Consider the 19 crystals that contain indium in the table below, whose formation energy and mean nearest-neighbour distance have been obtained from PBEsol calculations run in VASP. Unlike the other columns, the mean atomic mass needs no calculation of this kind, since it follows from the formula.

| crystal | structure | mean atomic mass (u) | formation energy (eV/atom) | mean nearest-neighbour distance (Å) |
|---|---|---|---|---|
| Sc2GaInN4 | Cm | 41.3 | -0.99 | 2.18 |
| AlIn3Sb3P | P3m1 | 96.0 | -0.07 | 2.67 |
| In4Bi3Sb | I4mm | 151.0 | 0.00 | 3.07 |
| In2AgAu11Sn2 | I4/mmm | 171.3 | -0.08 | 2.93 |
| InCoO3 | cubic perovskite | 44.4 | -0.92 | 2.00 |
| In2Ag7Au5Sn2 | I-42m | 137.9 | -0.09 | 2.92 |
| AlIn7Sb5N3 | P3m1 | 92.6 | 0.21 | 2.43 |
| LiInSe2 | Pna2_1 | 69.9 | -0.84 | 2.54 |
| AlIn2As2P | Pm | 72.9 | -0.27 | 2.50 |
| InCuO | Cmme | 64.8 | -0.47 | 1.99 |
| K2GaInCl6 | Fm-3m | 47.5 | -1.39 | 2.69 |
| Al4InSb2As3 | Cm | 69.1 | -0.24 | 2.52 |
| YIn3N4 | Cmmm | 61.2 | -0.37 | 2.32 |
| GaIn4Sb4P | Cm | 104.7 | -0.09 | 2.65 |
| Sr3NbInO7 | I4mm | 48.5 | -2.68 | 2.12 |
| GaInSbN | Pm | 80.1 | 0.06 | 2.16 |
| In2AuSb3 | Imm2 | 132.0 | 0.05 | 2.71 |
| In2Ag2Te3Se | Amm2 | 113.4 | -0.20 | 2.68 |
| In4NiAg6Au | Cm | 113.5 | -0.05 | 2.81 |

There is a general tendency for the mean atomic mass to be higher in crystals whose mean nearest-neighbour distance is larger, even if not every pair follows it. K2GaInCl6 and AlIn7Sb5N3 go against this tendency. K2GaInCl6 has the larger mean nearest-neighbour distance (2.69 Å against 2.43 Å), yet its mean atomic mass is lower: 47.5 u against 92.6 u. The mean nearest-neighbour distance ranges from 1.99 Å for InCuO up to 3.07 Å for In4Bi3Sb. These results say nothing about whether each crystal can be made in practice, and a few of them exist so far only on paper.